### Crystals of four elements: band gap and effective electron mass

The following values of band gap and effective electron mass were obtained by calculation for 8 crystals of four elements. All calculations used PBE+D3(BJ) as implemented in SIESTA. The structures used were those relaxed previously with PBEsol, a separate method.

```
crystal,structure,band gap (eV),electron mass (mₑ)
Mg2Hg2OF6,Pmmn,2.1,0.5
CsRbPb2Br6,P4/mmm,1.5,0.2
MgZnSi2O6,R3,4.7,0.4
MgZn2CdO4,Cm,0.9,0.2
SiGeSnN4,P2_1/m,1.8,0.3
GaIn4AsP4,Cm,0.6,0.1
SiGe3N4O2,P1,3.3,0.4
InGaZnO4,R3m,1.4,0.2
```

In general, the effective electron mass is larger where the band gap is larger. Compared with Mg2Hg2OF6, MgZnSi2O6 has a larger band gap, 4.7 eV against 2.1 eV. Its effective electron mass, however, is smaller: 0.4 mₑ against 0.5 mₑ. Among these crystals the effective electron mass is largest for Mg2Hg2OF6 (0.5 mₑ) and smallest for GaIn4AsP4 (0.1 mₑ). The mean effective electron mass is 0.3 mₑ among the 5 crystals that contain oxygen and 0.2 mₑ among the remainder. It is known that PBE+D3(BJ) usually underestimates band gaps relative to measurement.